**Computed volume per atom, longitudinal speed of sound and Young's modulus across crystals that contain gallium**

Each row below is one of 12 crystals that contain gallium, with its volume per atom, longitudinal speed of sound and Young's modulus as calculated by UPET using PET-OMAD-S+D3(BJ).

| crystal | structure | volume per atom (Å³) | longitudinal speed of sound (km/s) | Young's modulus (GPa) |
|---|---|---|---|---|
| Zn6AlGa2BN8 | P1 | 12.9 | 5.443 | 82 |
| YGaN2 | Pmc2_1 | 13.9 | 5.693 | 88 |
| Al2Ga4P3N3 | C222 | 14.7 | 6.935 | 167 |
| Ga5In2P7 | R3m | 21.0 | 5.372 | 99 |
| Ga4As3P | Amm2 | 21.4 | 4.934 | 101 |
| GaAg2BTeSe3 | P1 | 21.5 | 3.712 | 57 |
| GaInP2 | P-4m2 | 22.0 | 5.137 | 90 |
| GaInAsP | Pmm2 | 23.3 | 4.647 | 83 |
| AlGa2Sb3 | C222_1 | 27.7 | 4.128 | 70 |
| GaInSb2 | Ima2 | 30.4 | 3.709 | 60 |
| GaInSb2 | F-43m | 30.4 | 3.708 | 60 |
| GaIn2Sb3 | Imm2 | 31.3 | 3.587 | 56 |

The Young's modulus spans from 56 GPa for GaIn2Sb3 up to 167 GPa for Al2Ga4P3N3. Crystals with a higher Young's modulus tend to have a higher longitudinal speed of sound as well, though not in every case. An example that goes the other way: the Young's modulus of Ga4As3P (101 GPa) is higher than that of Zn6AlGa2BN8 (82 GPa), and still Ga4As3P has a lower longitudinal speed of sound, 4.934 km/s compared with 5.443 km/s. The mean Young's modulus is 108 GPa for the 5 crystals that contain phosphorus and 68 GPa for all the others.